We calculated the density and mean nearest-neighbour distance of 14 crystals of two elements with PET-OMAD-S in UPET and give the results in the table. The mean atomic mass is not a calculated result. It follows directly from the formula.

\begin{tabular}{lrrrr}
\hline
crystal & structure & density (g/cm³) & mean nearest-neighbour distance (Å) & mean atomic mass (u) \\
\hline
Ca2Bi & I4/mmm & 5.0 & 3.232 & 96 \\
TiW2 & Fmmm & 14.7 & 2.712 & 139 \\
Si3C & Fmm2 & 2.6 & 1.933 & 24 \\
LaAl4 & I4/mmm & 4.0 & 2.720 & 49 \\
Cs3Sb & Fm-3m & 4.7 & 3.904 & 130 \\
Si3Ge & P-4m2 & 3.2 & 2.366 & 39 \\
PtSb & NiAs type & 12.8 & 2.752 & 158 \\
Si4Ge & C2 & 3.0 & 2.360 & 37 \\
Al5Mo & R-3c & 4.2 & 2.704 & 38 \\
ZrCr2 & cubic Laves & 7.4 & 2.636 & 65 \\
SiSn & P2/c & 5.8 & 2.604 & 73 \\
SiGe & P6\_3mc & 3.9 & 2.392 & 50 \\
In2Se3 & P6\_1 & 5.4 & 2.589 & 93 \\
GeSn3 & P2/m & 5.6 & 2.669 & 107 \\
\hline
\end{tabular}

The mean nearest-neighbour distance and the mean atomic mass tend to go together. A larger mean nearest-neighbour distance usually comes with a higher mean atomic mass. LaAl4 and In2Se3 go the other way. Although the mean nearest-neighbour distance of LaAl4 is larger (2.720 Å versus 2.589 Å), its mean atomic mass of 49 u is lower than the 93 u found for In2Se3. A further case is Ca2Bi compared with TiW2. Although Ca2Bi has the larger mean nearest-neighbour distance of the two, at 3.232 Å against 2.712 Å, it shows the lower mean atomic mass, 96 u against 139 u.